# Elastic constant C11, shear modulus and elastic constant C13 of crystals of space group R32

For 8 crystals of space group R32, the elastic constant C11, shear modulus and elastic constant C13 were calculated with MACE-MPA-0. The calculations were run in MACE, and the results are collected in the table below.

```
crystal    C11 (GPa)  shear modulus (GPa)  C13 (GPa)
AlInSe3           93                 18.6       38.4
LaSc2BO6         209                 39.4       58.0
YTlO3            211                 37.0       93.2
YInO3            240                 55.3      102.1
InFeO3           271                 66.5      108.1
YGaO3            258                 58.7      112.2
Hf3Nb3Si2        276                 76.8      128.9
IrRu5            719                224.2      212.4
```

The shear modulus ranges from 18.6 GPa for AlInSe3 to 224.2 GPa for IrRu5. A higher elastic constant C11 usually goes together with a higher shear modulus in this table.

The tendency does not hold for YTlO3 and LaSc2BO6: YTlO3 has the higher elastic constant C11, 211 GPa against 209 GPa, but a lower shear modulus, 37.0 GPa against 39.4 GPa. The shear modulus decreases at every step of the series YGaO3 58.7 GPa, YInO3 55.3 GPa, YTlO3 37.0 GPa.